Point defects in crystals that contain niobium: distance to the site's neighbours and change in volume per atom

Calculations with PBE in VASP 6.6.1 gave the distance to the site's neighbours and change in volume per atom of 10 point defects in crystals that contain niobium. The table shows the results.

\begin{tabular}{lrrrr}
\hline
crystal & crystal structure & defect & mean distance to neighbours (Å) & change in volume (\%) \\
\hline
Li2NbBiO6 & R-3 & 8.33\% P & 1.9928 & 20.364 \\
K2NbBiO6 & Fm-3m & F-doped, cell of 30 atoms & 2.2113 & 2.965 \\
HfTa2NbC4 & Cmmm & 25\% Zr & 2.3121 & 1.850 \\
Li2TaNbO6 & R3 & Mn-doped, cell of 40 atoms & 2.2069 & 1.268 \\
Ba2NbRuO6 & P4/mmm & 16.7\% N & 2.0715 & 0.998 \\
TaNbC2 & P-3m1 & 11.1\% Zr & 2.2865 & 0.755 \\
TaNb2N3 & P-6m2 & 8.33\% C & 2.2331 & 0.346 \\
NbCr2 & cubic Laves & Ta-doped, cell of 24 atoms & 2.9054 & -0.063 \\
Nb3Sn & Pm-3n & 25\% Sb & 2.9541 & -0.338 \\
Nb3Pb & Pm-3n & Ag-doped, cell of 32 atoms & 2.9537 & -0.873 \\
\hline
\end{tabular}

- Nb3Sn with 25% Sb has the largest distance to the site's neighbours in the table, 2.9541 Å. Li2NbBiO6 with 8.33% P has the smallest, 1.9928 Å.
- The change in volume per atom tends to fall as the distance to the site's neighbours rises. When the distance to the site's neighbours is larger, the change in volume per atom is mostly smaller.
- F-doped K2NbBiO6 and Ba2NbRuO6 with 16.7% N go against this trend. F-doped K2NbBiO6 has the larger distance to the site's neighbours of the two, 2.2113 Å against 2.0715 Å. Yet its change in volume per atom is larger: 2.965 % against 0.998 %.
- HfTa2NbC4 with 25% Zr and TaNb2N3 with 8.33% C also break the trend. HfTa2NbC4 with 25% Zr has the larger distance to the site's neighbours, 2.3121 Å compared with 2.2331 Å. But its change in volume per atom, 1.850 %, is larger than the 0.346 % of TaNb2N3 with 8.33% C.
- The 4 crystals that contain oxygen have a mean distance to the site's neighbours of 2.1206 Å. The others have a mean of 2.6075 Å.